Results for crystals that contain bismuth: volume per atom and Young's modulus

For 12 crystals that contain bismuth, the volume per atom and Young's modulus were calculated in UPET at the PET-MAD-S 1.6 level and are listed in the table.

| crystal | volume per atom (Å³) | Young's modulus (GPa) |
|---|---|---|
| CuAuSnBi (P3m1) | 22.08 | 70.14 |
| Y2BiP3 (P-6m2) | 24.22 | 104.72 |
| GaInBiAs (Pmm2) | 30.13 | 62.06 |
| SrAgBiSe3 (P2_1/m) | 27.62 | 50.50 |
| Bi2Sb2Te5Se (Pm) | 34.16 | 33.14 |
| IrBiS (Pmn2_1) | 20.61 | 185.82 |
| Cs2NaBiF6 (P4/mmm) | 19.72 | 54.14 |
| Bi2Cl5F (I4/mmm) | 36.07 | 40.25 |
| CdSiBi2 (P3m1) | 34.59 | 21.89 |
| CaCdBiF (P4/nmm) | 22.75 | 53.14 |
| LiBeBi (P6_3/mmc) | 20.92 | 53.56 |
| BiSbTe3 (Cc) | 35.42 | 18.96 |

The Young's modulus and the volume per atom tend to move in opposite directions: where the Young's modulus is higher, the volume per atom is usually smaller. The tendency does not hold for Y2BiP3 and Cs2NaBiF6. With a Young's modulus of 104.72 GPa against 54.14 GPa, Y2BiP3 still has a volume per atom of 24.22 Å³, which is larger than the 19.72 Å³ of Cs2NaBiF6. Of all entries, IrBiS reaches the highest Young's modulus with 185.82 GPa, while BiSbTe3 stays at 18.96 GPa, the lowest value listed.